## Calculated values of density and volume per atom for crystals of three elements

Calculations with PBEsol+D4 in VASP 6.6.1 were made for 18 crystals of three elements, and the density and volume per atom obtained from them are listed below. No calculation was needed for the mean atomic mass, which was obtained from the formula of each crystal.

\begin{tabular}{lrrrr}
\hline
crystal & structure & density (g/cm³) & mean atomic mass (u) & volume per atom (Å³) \\
\hline
CsSnI3 & cubic perovskite & 4.7 & 126.46 & 44.6 \\
EuAl2Si2 & P-3m1 & 4.3 & 52.42 & 20.1 \\
Cu2IBr & R-3m & 7.1 & 83.47 & 19.6 \\
BaTiO3 & P4mm & 6.1 & 46.64 & 12.6 \\
AgGaS2 & I-42d & 4.9 & 60.43 & 20.5 \\
NaHI & P4/nmm & 4.1 & 50.30 & 20.5 \\
Ge2Sb2Te5 & P-3m1 & 6.7 & 114.09 & 28.1 \\
BPO4 & I-4 & 2.8 & 17.63 & 10.4 \\
VWC2 & R-3m & 11.4 & 64.70 & 9.4 \\
CsPbBr3 & cubic perovskite & 4.8 & 115.96 & 39.9 \\
CeRh3B2 & P6/mmm & 10.2 & 78.41 & 12.8 \\
GeCN2 & R-3m & 3.6 & 28.16 & 12.9 \\
MgGeP2 & I-42d & 3.1 & 39.72 & 21.6 \\
NaCrO2 & R-3m & 4.4 & 26.75 & 10.0 \\
BaTiO3 & cubic perovskite & 6.2 & 46.64 & 12.5 \\
Ce3CoBr3 & Pm-3m & 6.4 & 102.72 & 26.7 \\
SrAuSi3 & I4mm & 6.6 & 73.77 & 18.7 \\
BaTiO3 & Amm2 & 6.1 & 46.64 & 12.7 \\
\hline
\end{tabular}

In most cases, a crystal with a higher mean atomic mass than another also had a larger volume per atom. This did not hold for VWC2 and GeCN2. The mean atomic mass of VWC2 was higher (64.70 u against 28.16 u), while its volume per atom was smaller (9.4 Å³ against 12.9 Å³). Splitting the table into the 5 crystals that contain oxygen and the rest gave mean values of the volume per atom of 11.6 Å³ and 22.7 Å³, respectively. Of all the crystals listed, CsSnI3 had the largest volume per atom and VWC2 the smallest.